Here we compare 10 crystals that contain gallium in terms of their mean nearest-neighbour distance and band gap. The values were computed with PBE+D3(BJ), using GPAW.

| crystal | structure | mean nearest-neighbour distance (Å) | band gap (eV) |
|---|---|---|---|
| Ga2Te2Se | R-3m | 2.733 | 0.000 |
| GaAsTeSe2 | R3m | 2.671 | 0.000 |
| GaTlTeSe | P6_3mc | 2.657 | 0.000 |
| GaTlSe2 | P-6m2 | 2.594 | 0.000 |
| Ga2BiAs | P-4m2 | 2.570 | 0.000 |
| AlGa2InSe4 | P3m1 | 2.516 | 0.873 |
| GaSe | C2/m | 2.488 | 0.526 |
| Ga3InAs2P2 | Cm | 2.418 | 0.674 |
| Ga2AsP | Pmn2_1 | 2.397 | 0.980 |
| MgGa2O4 | spinel | 1.990 | 3.235 |

The mean nearest-neighbour distance is largest for Ga2Te2Se (2.733 Å) and smallest for MgGa2O4 (1.990 Å). On the whole, the mean nearest-neighbour distance is smaller in crystals whose band gap is larger, although not in every case. One exception is AlGa2InSe4: its band gap of 0.873 eV is larger than that of GaSe (0.526 eV), but its mean nearest-neighbour distance, 2.516 Å, is larger than the 2.488 Å of GaSe.